The following 14 crystals of space group P-62m were calculated with MACE-MPA-0 in MACE, and the table reports their formation energy and volume per atom.

| crystal | formation energy (eV/atom) | volume per atom (Å³) |
|---|---|---|
| Y10Si3Ge3 | -0.78 | 24.92 |
| YMgAg | -0.30 | 23.87 |
| Sc6FeSb2 | -0.58 | 22.04 |
| ThAlIr | -0.97 | 20.78 |
| ThGaIr | -0.93 | 20.65 |
| Zr6Ga2Co | -0.43 | 19.76 |
| NbCrGe | -0.28 | 14.90 |
| NiPdAs | -0.19 | 14.30 |
| NbN | -0.96 | 11.56 |
| TaN | -1.04 | 11.16 |
| Ta2RuN3 | -0.72 | 11.06 |
| Fe6Ge2C | 0.00 | 10.97 |
| MoN | -0.26 | 10.89 |
| VN | -0.87 | 9.27 |

The largest volume per atom in the table belongs to Y10Si3Ge3 (24.92 Å³), and the smallest to VN (9.27 Å³). Within this table, knowing the volume per atom of a crystal gives little indication of its formation energy. Averaged over the 5 crystals that contain nitrogen, the volume per atom is 10.79 Å³. The remaining crystals average 19.13 Å³. In the sequence VN 9.27 Å³, NbN 11.56 Å³, TaN 11.16 Å³, where a single element descends its group, the volume per atom is not monotonic. Ta2RuN3 and Fe6Ge2C have nearly the same volume per atom (11.06 Å³ and 10.97 Å³) but clearly different formation energies (-0.72 eV/atom and 0.00 eV/atom).